Below you will find formation energy and mean nearest-neighbour distance of 11 crystals that contain hydrogen. The numbers come from LDA calculations run in CP2K 2026.2. Unlike the other columns, mean atomic mass follows from the chemical formula alone.

<table>
<tr><th>crystal</th><th>structure</th><th>mean atomic mass (u)</th><th>formation energy (eV/atom)</th><th>mean nearest-neighbour distance (Å)</th></tr>
<tr><td>CrHSe2</td><td>Cmcm</td><td>52.7</td><td>−0.30</td><td>2.107</td></tr>
<tr><td>InFeH2Se4</td><td>Pm</td><td>61.1</td><td>−0.17</td><td>2.060</td></tr>
<tr><td>InFeH2S4</td><td>Amm2</td><td>37.6</td><td>−0.44</td><td>1.931</td></tr>
<tr><td>InFeH2O4</td><td>Amm2</td><td>29.6</td><td>−1.52</td><td>1.593</td></tr>
<tr><td>NiSiH6</td><td>P4/mmm</td><td>11.6</td><td>0.05</td><td>1.583</td></tr>
<tr><td>CoSnH3</td><td>Cmcm</td><td>36.1</td><td>0.06</td><td>1.482</td></tr>
<tr><td>NiSnH3</td><td>Cmcm</td><td>36.1</td><td>0.01</td><td>1.440</td></tr>
<tr><td>YH3O3</td><td>P6_3/m</td><td>20.0</td><td>−2.30</td><td>1.177</td></tr>
<tr><td>SnH4</td><td>Cmcm</td><td>24.5</td><td>0.07</td><td>1.105</td></tr>
<tr><td>GeH4</td><td>Cmcm</td><td>15.3</td><td>0.18</td><td>1.051</td></tr>
<tr><td>SiH4</td><td>Cmcm</td><td>6.4</td><td>0.25</td><td>1.033</td></tr>
</table>

For mean nearest-neighbour distance, the range runs from 1.033 Å for SiH4 up to 2.107 Å for CrHSe2. In most cases a higher mean atomic mass goes along with a larger mean nearest-neighbour distance.

SnH4 goes against this: its mean atomic mass is higher than that of NiSiH6 (24.5 u against 11.6 u), yet its mean nearest-neighbour distance is smaller (1.105 Å against 1.583 Å). Going down the group in the series SiH4 1.033 Å, GeH4 1.051 Å, SnH4 1.105 Å, the mean nearest-neighbour distance rises at every step.